The table lists effective electron mass, effective hole mass and band gap for 11 crystals that contain phosphorus. All values were calculated with TASK in GPAW. These calculations start from structures relaxed with PBEsol.

| crystal | electron mass (mₑ) | hole mass (mₑ) | band gap (eV) |
|---|---|---|---|
| In3CuP2Te2 (P-4m2) | 0.091 | 0.231 | 0.77 |
| Ga3SbP2 (I-4m2) | 0.214 | 0.192 | 1.33 |
| BP (zinc blende) | 0.290 | 0.230 | 1.47 |
| Li3P (P6_3/mmc) | 0.316 | 0.755 | 1.74 |
| InP (zinc blende) | 0.117 | 0.217 | 1.85 |
| GaIn2P3 (I-4m2) | 0.152 | 0.233 | 1.99 |
| AlGaInP3 (P3m1) | 0.194 | 0.307 | 2.18 |
| AlInP2 (P3m1) | 0.410 | 0.383 | 2.38 |
| GaP (zinc blende) | 0.297 | 0.244 | 2.38 |
| AlP (zinc blende) | 0.313 | 0.383 | 2.48 |
| Sc2AsPO8 (I-4m2) | 0.850 | 3.074 | 5.47 |

At the top of the band gap range is Sc2AsPO8, with 5.47 eV. At the bottom is In3CuP2Te2, with 0.77 eV. The effective hole mass and the band gap tend to rise together. Crystals with a larger effective hole mass mostly have a larger band gap. Compare Li3P with GaP. The effective hole mass of Li3P is larger, at 0.755 mₑ against 0.244 mₑ. The band gap of Li3P is smaller, at 1.74 eV against 2.38 eV. This breaks the trend. Take BP 1.47 eV, AlP 2.48 eV, GaP 2.38 eV, InP 1.85 eV. Only one element differs, each a row further down the same group. The band gap shows no steady trend.